Listed below are 11 crystals that contain indium with their formation energy, density, minimum direct gap and volume per atom, all calculated with r2SCAN in the unnamed code.

```json
[
  {"crystal": "TaInO4", "structure": "Cmmm", "formation energy (eV/atom)": -2.579, "density (g/cm³)": 8.1, "minimum direct gap (eV)": 3.049, "volume per atom (Å³)": 12.35},
  {"crystal": "Ba2YInTe5", "structure": "Cmc2_1", "formation energy (eV/atom)": -1.580, "density (g/cm³)": 5.5, "minimum direct gap (eV)": 1.109, "volume per atom (Å³)": 37.21},
  {"crystal": "Sc2GaIn2N5", "structure": "C2/m", "formation energy (eV/atom)": -0.831, "density (g/cm³)": 6.6, "minimum direct gap (eV)": 1.996, "volume per atom (Å³)": 11.52},
  {"crystal": "Al2InN3", "structure": "P-3m1", "formation energy (eV/atom)": -0.800, "density (g/cm³)": 6.0, "minimum direct gap (eV)": 3.504, "volume per atom (Å³)": 9.69},
  {"crystal": "Al2GaIn3N6", "structure": "Cm", "formation energy (eV/atom)": -0.583, "density (g/cm³)": 5.8, "minimum direct gap (eV)": 1.039, "volume per atom (Å³)": 13.09},
  {"crystal": "InPSe2S2", "structure": "C2", "formation energy (eV/atom)": -0.439, "density (g/cm³)": 3.8, "minimum direct gap (eV)": 2.466, "volume per atom (Å³)": 26.99},
  {"crystal": "GaIn4P5", "structure": "R3m", "formation energy (eV/atom)": -0.381, "density (g/cm³)": 4.6, "minimum direct gap (eV)": 0.874, "volume per atom (Å³)": 24.66},
  {"crystal": "V3In3N8", "structure": "P-6", "formation energy (eV/atom)": -0.377, "density (g/cm³)": 4.9, "minimum direct gap (eV)": 0.995, "volume per atom (Å³)": 14.86},
  {"crystal": "Al5InSb6", "structure": "C222", "formation energy (eV/atom)": -0.262, "density (g/cm³)": 4.5, "minimum direct gap (eV)": 1.468, "volume per atom (Å³)": 30.32},
  {"crystal": "AlGa2InSb4", "structure": "P3m1", "formation energy (eV/atom)": -0.213, "density (g/cm³)": 5.2, "minimum direct gap (eV)": 0.269, "volume per atom (Å³)": 30.53},
  {"crystal": "Ga2InBP4", "structure": "P3m1", "formation energy (eV/atom)": -0.201, "density (g/cm³)": 4.2, "minimum direct gap (eV)": 0.354, "volume per atom (Å³)": 19.37}
]
```

Values of formation energy range from -2.579 eV/atom for TaInO4 up to -0.201 eV/atom for Ga2InBP4. Density and formation energy tend to move in opposite directions here: where the density is higher, the formation energy is usually lower. Consider AlGa2InSb4 and InPSe2S2. Although the density of AlGa2InSb4 is higher (5.2 g/cm³ against 3.8 g/cm³), its formation energy is higher: -0.213 eV/atom against -0.439 eV/atom. Also against the trend: Al2InN3 has a higher density than Ba2YInTe5 (6.0 g/cm³ vs. 5.5 g/cm³) but a higher formation energy (-0.800 eV/atom vs. -1.580 eV/atom).